Calculated densities of states near the Fermi level for crystals that contain ruthenium

The following table covers 9 crystals that contain ruthenium. It shows their calculated densities of states near the Fermi level, obtained with LDA in SIESTA. The atomic positions and cell shapes had already been relaxed with PBEsol. The present calculations start from those structures. One column needs no calculation at all. The mean atomic mass comes straight from the chemical formula.

| crystal | structure | mean atomic mass (u) | DOS within 0.2 eV of the Fermi level (states/eV per atom) |
|---|---|---|---|
| NiRuMo6 | Pm-3 | 91.93 | 1.29 |
| IrRu | WC type | 146.64 | 0.87 |
| Zr2RuC | P6_3/mmc | 73.88 | 0.68 |
| TiTaRu2 | Pmma | 107.74 | 0.68 |
| NiPd2RuGe2 | P-6m2 | 86.31 | 0.57 |
| MgZrRuSn | F-43m | 83.83 | 0.45 |
| CoRuSi4 | R-3m | 45.39 | 0.35 |
| Al2CuRu | P4/mmm | 54.64 | 0.30 |
| RuWO5 | Amm2 | 52.13 | 0.25 |

The density of states near the Fermi level is highest for NiRuMo6 (1.29 states/eV per atom) and lowest for RuWO5 (0.25 states/eV per atom). Most crystals with a higher density of states near the Fermi level also have a higher mean atomic mass. This is a tendency, not a strict rule. Not every pair fits. Compare Zr2RuC (density of states near the Fermi level 0.68 states/eV per atom, mean atomic mass 73.88 u) with NiPd2RuGe2 (density of states near the Fermi level 0.57 states/eV per atom, mean atomic mass 86.31 u). The density of states near the Fermi level is higher for Zr2RuC, and yet the mean atomic mass is lower.